## Table of density of states near the Fermi level, elastic constant C11, elastic constant C12 and minimum optical phonon frequency for crystals that contain germanium

None of the values in this table are measured. The density of states near the Fermi level, elastic constant C11, elastic constant C12 and minimum optical phonon frequency of these 12 crystals that contain germanium come from LDA calculations carried out in the unnamed plane-wave code.

```
crystal	structure	DOS within 0.2 eV of the Fermi level (states/eV per atom)	C11 (GPa)	C12 (GPa)	min. optical phonon at Γ (cm⁻¹)
Ta4GeC3	P-43m	0.363	262.9	153	96
MnCoRhGe	F-43m	0.383	299.4	206	208
ZnCo6GeC2	P4/mmm	0.564	505.4	154	94
Nb4GeC3	P-43m	0.473	231.7	147	114
Ag2GePbO4	P-3m1	0.372	125.2	60	21
PtGeAs	half-Heusler	0.451	190.8	120	166
CuGeAs	half-Heusler	0.228	158.2	77	111
Mn6ZnGeC2	P4/mmm	0.811	538.4	115	121
Si3GeSnC3	P3m1	0.138	229.6	88	60
Mn3Ge2Pb	P6/mmm	0.574	274.6	96	80
Mn3Ge2Sn	P6/mmm	0.645	281.9	94	101
Zn2Ge	antifluorite	0.204	92.2	74	131
```

- Of all the crystals listed, Mn6ZnGeC2 has the highest density of states near the Fermi level (0.811 states/eV per atom) and Si3GeSnC3 the lowest (0.138 states/eV per atom).
- A higher density of states near the Fermi level usually goes with a higher elastic constant C11 in this table. This is a tendency, and it has exceptions.
- A counterexample is Ag2GePbO4, which has a higher density of states near the Fermi level than Si3GeSnC3 (0.372 states/eV per atom against 0.138 states/eV per atom) and still an elastic constant C11 that is lower (125.2 GPa against 229.6 GPa).
- ZnCo6GeC2 and Mn3Ge2Pb have nearly the same density of states near the Fermi level, 0.564 states/eV per atom and 0.574 states/eV per atom, but clearly different elastic constants C11: 505.4 GPa and 274.6 GPa.

These results do not tell us whether each crystal can be made. Some of them exist only as calculations.